**Record of volume per atom and density for crystals that contain carbon**

Runs in the unnamed code with r2SCAN gave the volume per atom and density of the 9 crystals that contain carbon listed in the table. The mean atomic mass was added from the formula and did not come from the calculations.

<table>
<tr><th>crystal</th><th>volume per atom (Å³)</th><th>mean atomic mass (u)</th><th>density (g/cm³)</th></tr>
<tr><td>Zr3Al4C6 (R-3m)</td><td>12.184</td><td>34.90</td><td>4.76</td></tr>
<tr><td>Ga2CO (R3m)</td><td>12.332</td><td>41.86</td><td>5.64</td></tr>
<tr><td>Ti8Mo4CN3 (P-3m1)</td><td>13.153</td><td>51.30</td><td>6.48</td></tr>
<tr><td>Ta2Al3C4 (P6_3/mmc)</td><td>11.135</td><td>54.54</td><td>8.13</td></tr>
<tr><td>LaCS (C2/m)</td><td>22.466</td><td>60.99</td><td>4.51</td></tr>
<tr><td>Hf3Al3C5 (P6_3/mmc)</td><td>11.877</td><td>61.50</td><td>8.60</td></tr>
<tr><td>Hf2TiC3 (Cmmm)</td><td>11.783</td><td>73.48</td><td>10.36</td></tr>
<tr><td>Ta3Nb3C2N4 (Cm)</td><td>10.775</td><td>75.13</td><td>11.58</td></tr>
<tr><td>Ta8B3C (P422)</td><td>13.401</td><td>124.34</td><td>15.41</td></tr>
</table>

In most cases, a crystal with a higher mean atomic mass also showed a higher density. LaCS and Ga2CO were one exception. Although LaCS had the higher mean atomic mass (60.99 u, against 41.86 u for Ga2CO), its density of 4.51 g/cm³ was lower than the 5.64 g/cm³ of Ga2CO. The volume per atom of LaCS was 22.466 Å³, that of Ga2CO 12.332 Å³. This larger volume outweighed the heavier atoms of LaCS, so LaCS came out less dense. Density being mean atomic mass over volume per atom, nothing else was needed to explain it. The density was highest for Ta8B3C (15.41 g/cm³) and lowest for LaCS (4.51 g/cm³). Mean density: 11.71 g/cm³ for the 3 crystals that contain tantalum, 6.72 g/cm³ for the others.